Table of crystals that contain ruthenium with densities of states near the Fermi level

This table holds densities of states near the Fermi level of 13 crystals that contain ruthenium. None of it is measured. I calculated everything with r2SCAN in VASP. The geometries come from an earlier PBEsol relaxation. The mean atomic mass column comes straight from the formula.

| crystal | structure | DOS within 0.2 eV of the Fermi level (states/eV per atom) | mean atomic mass (u) |
|---|---|---|---|
| Al5Ru | Amm2 | 0.4 | 39.33 |
| FeRuAs2O6 | R3m | 0.6 | 40.28 |
| Ni2PdRuSi4 | Pm | 0.2 | 54.65 |
| FeRu2Si | Heusler | 0.4 | 71.52 |
| HfNiRuSi2 | I-4m2 | 0.4 | 78.88 |
| Zr3Ru2WSi3 | Amm2 | 0.3 | 82.66 |
| SrRu2As2 | I4/mmm | 0.3 | 87.92 |
| CuRu3 | P-6m2 | 0.7 | 91.69 |
| LuRuB | P-62m | 0.7 | 95.62 |
| RhRu2 | P-3m1 | 0.9 | 101.68 |
| PtRu5 | P-3m1 | 1.0 | 116.74 |
| TaCoIrRu | Pmmm | 0.8 | 133.29 |
| CoNiPt4Ru2 | R-3m | 1.1 | 137.51 |

The density of states near the Fermi level ranges from 0.2 states/eV per atom for Ni2PdRuSi4 to 1.1 states/eV per atom for CoNiPt4Ru2. A higher mean atomic mass tends to go with a higher density of states near the Fermi level, though not in every case. Compare SrRu2As2 and FeRuAs2O6. The mean atomic mass of SrRu2As2 is higher (87.92 u against 40.28 u), but its density of states near the Fermi level, 0.3 states/eV per atom, is lower than that of FeRuAs2O6, 0.6 states/eV per atom. I also find Zr3Ru2WSi3 and Al5Ru out of line. With 82.66 u for Zr3Ru2WSi3 and 39.33 u for Al5Ru, Zr3Ru2WSi3 has the higher mean atomic mass. Its density of states near the Fermi level, 0.3 states/eV per atom, is still lower than that of Al5Ru, 0.4 states/eV per atom.